In-plane Young's modulus and ionisation energy of single layers

The table below gives in-plane Young's modulus and ionisation energy for 16 single layers, all calculated with PBE using VASP 6.6.1.

| crystal | in-plane Young's modulus (N/m) | ionisation energy (eV) |
|---|---|---|
| H3OF | 4 | 8.8 |
| GeSnO4 | 129 | 8.4 |
| ZnCl2 | 30 | 7.9 |
| ScFeCl6 | 20 | 7.5 |
| FeCl3 | 22 | 7.2 |
| Hf3SnS8 | 66 | 6.5 |
| SnSeS | 60 | 6.2 |
| Y2Te3 | 54 | 5.8 |
| Cu2SO4 | 31 | 5.5 |
| GaInTe2 | 45 | 5.3 |
| InSbTe2Se | 39 | 5.0 |
| InI | 14 | 4.9 |
| PtSnTe4 | 52 | 4.8 |
| As | 31 | 4.6 |
| MgH2O2 | 67 | 4.5 |
| ZnO | 53 | 4.3 |

In-plane Young's modulus ranges from 4 N/m for H3OF up to 129 N/m for GeSnO4. Knowing the ionisation energy of a crystal here tells you little about its in-plane Young's modulus. The 4 crystals that contain tin have a mean in-plane Young's modulus of 77 N/m. The others average 34 N/m.